Below are the band gap and mean nearest-neighbour distance of 9 crystals of space group I-42m that contain sulfur. We calculated them with PBEsol, using Quantum ESPRESSO 7.5. One column is different: the mean atomic mass is taken from the formula, not from the calculations.

\begin{tabular}{lrrr}
\hline
crystal & band gap (eV) & mean atomic mass (u) & mean nearest-neighbour distance (Å) \\
\hline
Na2SrPbS4 & 1.638 & 59 & 2.62 \\
Na2SrSnS4 & 2.329 & 48 & 2.56 \\
K3AsS4 & 2.126 & 40 & 2.53 \\
Au3AsS4 & 0.000 & 99 & 2.37 \\
Na2SrGeS4 & 2.453 & 42 & 2.44 \\
HfZnAu2S4 & 0.918 & 96 & 2.38 \\
Na2SrSiS4 & 2.988 & 36 & 2.39 \\
Cu2ZnSnS4 & 0.000 & 55 & 2.30 \\
CoCu2SiS4 & 0.000 & 43 & 2.19 \\
\hline
\end{tabular}

- Of all the crystals here, Na2SrPbS4 has the largest mean nearest-neighbour distance: 2.62 Å. At the other end sits CoCu2SiS4, with 2.19 Å.
- Crystals with a larger mean nearest-neighbour distance tend to have a larger band gap as well. The rule is not strict.
- Na2SrPbS4 and Na2SrSiS4 break the pattern. With 2.62 Å against 2.39 Å, Na2SrPbS4 has the larger mean nearest-neighbour distance. Its band gap of 1.638 eV is smaller than the 2.988 eV of Na2SrSiS4.
- The series Na2SrSiS4 2.39 Å, Na2SrGeS4 2.44 Å, Na2SrSnS4 2.56 Å, Na2SrPbS4 2.62 Å changes one element at a time, down a single group. The mean nearest-neighbour distance grows steadily along it.